**Notes on films with (010) faces: work function and density of states near the Fermi level**

The following 17 films with (010) faces were calculated with LDA. The program was VASP. The table shows their work function and density of states near the Fermi level. The geometries were not relaxed with the same method. They had been relaxed with r2SCAN in advance.

```
crystal          crystal structure    film  work function (eV)  DOS within 0.2 eV of the Fermi level (states/eV per atom)
Cu2SnTe3(010)                 Imm2  19.3 Å                4.76                                                       0.12
Cu2GeSe3(010)                 Imm2  17.5 Å                5.02                                                       0.14
MoAsP(010)                  Cmc2_1  17.2 Å                4.97                                                       0.31
Zr2HfN3(010)                  Immm   6.8 Å                2.54                                                       0.34
TiTaAl2C4(010)                C2/m   7.7 Å                5.03                                                       0.34
NiSi(010)                     Pmmn  11.4 Å                5.16                                                       0.36
Zr3HfNbN5(010)                Imm2   6.8 Å                2.75                                                       0.39
Pd2SiGe(010)                Pmc2_1  12.3 Å                4.65                                                       0.42
PdSn(010)                     Pnma   7.9 Å                4.59                                                       0.42
Zr2NbCN2(010)                 Imm2   4.5 Å                3.11                                                       0.43
ScZrGa2Ge2(010)               Amm2   9.7 Å                4.30                                                       0.47
TiGe2(010)                    Fddd  10.7 Å                4.82                                                       0.54
Ni3Sn3Bi(010)                   Cm  10.2 Å                4.66                                                       0.59
Ca2GeSn(010)                  Amm2   9.3 Å                3.62                                                       0.65
TaW(010)                      Cmme   9.2 Å                5.07                                                       0.80
ReW3(010)                     Immm   6.6 Å                5.12                                                       0.81
TiSiGe(010)                   Fdd2   4.3 Å                4.45                                                       0.81
```

- At the top of the range lies NiSi(010), with a work function of 5.16 eV. At the bottom lies Zr2HfN3(010), with 2.54 eV.
- No clear connection between the density of states near the Fermi level and the work function can be seen here.
- We may divide the table into two groups. The 3 crystals that contain nitrogen have a mean work function of 2.80 eV. The others have one of 4.73 eV.